The following table covers 11 crystals of three elements. The band gaps given there were calculated in VASP 6.6.1 with PBEsol0. The calculations used crystal structures that had previously been relaxed with PBEsol. The mean atomic mass in the table is not a result of the calculations. It follows directly from the formula.

```
crystal      structure  band gap (eV)  mean atomic mass (u)
Pb2TeS            R-3m           1.38                143.51
TiZnI6             R-3           1.70                109.33
TiNiSn    half-Heusler           1.31                 75.09
Ga2SbP           P-4m2           1.47                 73.05
Zr3Sn3N8          R-3m           1.78                 52.99
Cu8SO3           P-42m           2.73                 49.04
HfTiO4            P321           5.86                 48.39
Si10GeSn            Pm           1.35                 39.35
Na5BrCl4          R-3m           6.14                 33.67
ScGaO3             R32           6.32                 32.54
LiGe2N3         Cmc2_1           5.04                 32.37
```

The band gap is largest for ScGaO3 and smallest for TiNiSn, at 6.32 eV and 1.31 eV. The band gap and the mean atomic mass tend to move in opposite directions: crystals with a larger band gap mostly show a lower mean atomic mass. For TiZnI6 and Si10GeSn the tendency is reversed. The band gap is 1.70 eV for TiZnI6 and 1.35 eV for Si10GeSn, while the mean atomic mass is 109.33 u and 39.35 u, so that the mean atomic mass of TiZnI6 is higher despite its larger band gap.